## Point defects in crystals that contain silicon and their maximum atomic spin moment and change in volume per atom

We calculated the maximum atomic spin moment and change in volume per atom of 14 point defects in crystals that contain silicon at the PBEsol level with VASP. The values are listed in the table below.

| crystal | crystal structure | defect | max. spin moment of an atom (μB) | change in volume (%) |
|---|---|---|---|---|
| GaNi6Si | P4/mmm | 4.17% Pt | 0.13 | 1.77 |
| ZrSi3O8 | C2 | N-doped, cell of 24 atoms | 0.53 | 2.23 |
| ZnSiO3 | R3m | 4.76% N | 0.46 | 0.03 |
| VCrSiC | R3m | 14.3% Ta | 0.02 | 1.89 |
| SiSeS | P1 | 25% P | 0.29 | -3.77 |
| HfSiC2 | R3m | La-doped, cell of 28 atoms | 0.30 | 2.63 |
| Na2CdSiO4 | C222_1 | In-doped, cell of 32 atoms | 0.12 | 3.25 |
| VNiSi | half-Heusler | 25% Fe | 0.34 | -1.09 |
| Si3N4 | Fd-3m | 16.7% Fe | 1.72 | 1.22 |
| Nb3Co3Si2Ge | P-6 | 16.7% Ga | 0.40 | 0.70 |
| SnSiO4 | P2_1 | Bi-doped, cell of 24 atoms | 0.17 | 3.31 |
| SiO2 | C2 | F-doped, cell of 36 atoms | 0.14 | -1.66 |
| SiGeN2O | P2_1 | 25% S | 0.27 | 16.08 |
| Si3GeO8 | C2 | Ga-doped, cell of 24 atoms | 0.14 | 2.16 |

The change in volume per atom and the maximum atomic spin moment do not appear to be correlated in any obvious way for these crystals. The maximum atomic spin moment ranges from 0.02 μB for VCrSiC with 14.3% Ta to 1.72 μB for Si3N4 with 16.7% Fe.